### Table of Young's modulus, mean nearest-neighbour distance and transverse speed of sound: elemental crystals

Using CP2K 2026.2, the Young's modulus, mean nearest-neighbour distance and transverse speed of sound of 14 elemental crystals were calculated with rev-vdW-DF2. The results are set out in the table below.

| crystal | structure | Young's modulus (GPa) | mean nearest-neighbour distance (Å) | transverse speed of sound (km/s) |
|---|---|---|---|---|
| C | diamond | 1109 | 1.55 | 12.194 |
| C | Ia-3 | 1059 | 1.46 | 12.012 |
| Re | fcc | 491 | 2.75 | 3.024 |
| W | bcc | 398 | 2.75 | 2.840 |
| Tc | fcc | 373 | 2.73 | 3.564 |
| Mn | fcc | 330 | 2.47 | 3.845 |
| Mo | bcc | 311 | 2.73 | 3.432 |
| Ta | bcc | 177 | 2.86 | 1.980 |
| Si | diamond | 157 | 2.36 | 5.325 |
| Hf | fcc | 126 | 3.15 | 1.903 |
| Ge | diamond | 100 | 2.50 | 2.873 |
| Ti | fcc | 94 | 2.89 | 2.720 |
| Au | fcc | 64 | 2.92 | 1.088 |
| Sn | diamond | 49 | 2.89 | 1.920 |

As a rule, though not always, the crystals whose mean nearest-neighbour distance is larger are those whose transverse speed of sound is lower. The tendency has exceptions. One is Tc, which has a larger mean nearest-neighbour distance than Ge (2.73 Å against 2.50 Å) but a transverse speed of sound of 3.564 km/s, higher than the 2.873 km/s of Ge. The mean nearest-neighbour distance ranges from 1.46 Å for C (Ia-3) to 3.15 Å for Hf.